For 8 crystals of two elements, VASP 6.6.1 calculations at the r2SCAN level give the minimum direct gap and effective hole mass shown below. All crystal structures had first been relaxed with PBEsol. The column of mean atomic mass follows directly from each formula.

\begin{tabular}{lrrrr}
\hline
crystal & structure & minimum direct gap (eV) & hole mass (mₑ) & mean atomic mass (u) \\
\hline
HfO2 & P2\_1/c & 4.624 & 2.5 & 70.16 \\
HfO2 & rutile & 4.546 & 1.9 & 70.16 \\
RbH & rock salt & 3.297 & 0.9 & 43.24 \\
AlN & wurtzite & 4.848 & 0.7 & 20.49 \\
BaTe & rock salt & 2.212 & 0.4 & 132.47 \\
Os2Si3 & Pbcn & 1.004 & 0.3 & 92.94 \\
Si5Ge7 & Cm & 0.456 & 0.2 & 54.07 \\
Si3Ge7 & Imm2 & 1.087 & 0.1 & 59.27 \\
\hline
\end{tabular}

The minimum direct gap is mostly larger where the effective hole mass is larger. Against this tendency, the effective hole mass of HfO2 (rutile) exceeds that of AlN (1.9 mₑ against 0.7 mₑ), while its minimum direct gap is smaller: 4.546 eV against 4.848 eV. The 3 entries that contain silicon average 0.849 eV in minimum direct gap, against 3.905 eV for all other entries. The minimum direct gap is largest for AlN, at 4.848 eV, and smallest for Si5Ge7, at 0.456 eV.